Using the unnamed code with r2SCAN, we computed bulk modulus and minimum optical phonon frequency for 19 crystals of the Cu3Au type. The values follow.

```
crystal  bulk modulus (GPa)  min. optical phonon at Γ (cm⁻¹)
Ni3Pd                 205.0                            163.5
Cu3Pt                 190.0                            138.4
VRh3                  279.7                            130.1
AuPd3                 176.9                            121.6
Cu3Au                 161.4                            119.9
RhRu3                 322.8                            116.3
NbPt3                 268.8                            101.3
AlPt3                 247.8                             99.3
TaPt3                 282.0                             98.1
Ag3Au                 115.4                             96.0
LuGa3                  77.1                             95.6
ThPt3                 188.3                             91.2
InAg3                  90.7                             89.4
GaPt3                 240.4                             89.1
Zn3Au                 115.5                             79.4
ThPb3                  63.9                             67.7
YSn3                   62.9                             62.6
LiIn3                  40.0                             61.5
AuSn3                  64.8                            −27.6
```

Where the bulk modulus is higher, the minimum optical phonon frequency is usually higher too. An exception: TaPt3 has the higher bulk modulus (282.0 GPa against 190.0 GPa for Cu3Pt) but a lower minimum optical phonon frequency (98.1 cm⁻¹ against 138.4 cm⁻¹). In a further exception, the bulk modulus of RhRu3 is higher than that of Ni3Pd, 322.8 GPa against 205.0 GPa, while its minimum optical phonon frequency is lower, 116.3 cm⁻¹ against 163.5 cm⁻¹. ThPb3 and AuSn3 have nearly the same bulk modulus (63.9 GPa, 64.8 GPa) but clearly different minimum optical phonon frequencies (67.7 cm⁻¹, −27.6 cm⁻¹). Ni3Pd shows the highest minimum optical phonon frequency here (163.5 cm⁻¹), while AuSn3 shows the lowest (−27.6 cm⁻¹).

Negative frequencies in the table denote imaginary modes, so the structure is not stable in this form.